Runs with PET-MAD-S 1.6 in UPET 0.3.1 give the density, mean nearest-neighbour distance and formation energy of 9 crystals that contain lanthanum shown below. Unlike the other values, the mean atomic mass follows directly from the formula.

| crystal | density (g/cm³) | mean nearest-neighbour distance (Å) | mean atomic mass (u) | formation energy (eV/atom) |
|---|---|---|---|---|
| LaC2 (I4/mmm) | 5.2 | 1.7381 | 54 | -0.39 |
| LaRh3Si2 (P6/mmm) | 8.4 | 2.5747 | 84 | -1.08 |
| LaZn2Si2 (Imm2) | 5.9 | 2.5934 | 65 | -0.44 |
| LaSF (P4/nmm) | 5.5 | 2.7094 | 63 | -3.50 |
| CsLaSi4 (Pmmm) | 3.7 | 2.7298 | 64 | -0.32 |
| BaLaAl2Ge2 (Pmm2) | 5.1 | 2.7938 | 79 | -0.65 |
| La2Br3Cl3 (Pm) | 4.4 | 3.0065 | 78 | -2.63 |
| La3Pb7 (Cmmm) | 10.0 | 3.3560 | 187 | -0.63 |
| LaBi (CsCl type) | 8.6 | 3.5148 | 174 | -1.02 |

Knowing the mean atomic mass of a crystal here says little about its formation energy. The formation energy is highest for CsLaSi4, at -0.32 eV/atom, and lowest for LaSF, at -3.50 eV/atom.